Density, formation energy and volume per atom across crystals of four elements

For 10 crystals of four elements, density, formation energy and volume per atom were calculated with PBEsol using VASP. The results are tabulated below. The mean atomic mass column follows directly from each formula and was not calculated.

```
crystal      structure  density (g/cm³)  mean atomic mass (u)  formation energy (eV/atom)  volume per atom (Å³)
Al3B2SbAs4          Cm            4.306                 52.40                      0.0673                  20.2
MgGaSe2I          P2/m            4.620                 75.77                     -0.5898                  27.2
YNbSN2           P-6m2            5.530                 48.38                     -1.5045                  14.5
WMoTe2O12       P4/mmm            5.555                 45.44                     -1.4521                  13.6
Sr2VNiO6        P4/mmm            5.786                 38.09                     -2.3565                  10.9
LaAgSO          P4/nmm            6.822                 73.71                     -2.0746                  17.9
Ba2SiGeO6        Fm-3m            6.909                 47.14                     -2.4951                  11.3
La4Zr2HfO12        R-3            7.213                 58.35                     -3.5955                  13.4
GdInFeO4          I4mm            7.611                 55.99                     -1.9910                  12.2
Ti2TaNbN4          R3m            8.904                 53.20                     -1.5579                   9.9
```

The volume per atom is largest for MgGaSe2I, at 27.2 Å³, and smallest for Ti2TaNbN4, at 9.9 Å³. Where the volume per atom is larger, the density is mostly lower. The trend does not hold for La4Zr2HfO12 and Sr2VNiO6. With 13.4 Å³ against 10.9 Å³, the volume per atom of La4Zr2HfO12 is larger, while its density, 7.213 g/cm³ against 5.786 g/cm³, is higher. The higher density of La4Zr2HfO12 despite its larger volume per atom follows from its mean atomic mass, 58.35 u compared with 38.09 u for Sr2VNiO6. Separating the 6 crystals that contain oxygen gives a mean volume per atom of 13.2 Å³ for them and 17.9 Å³ for the rest.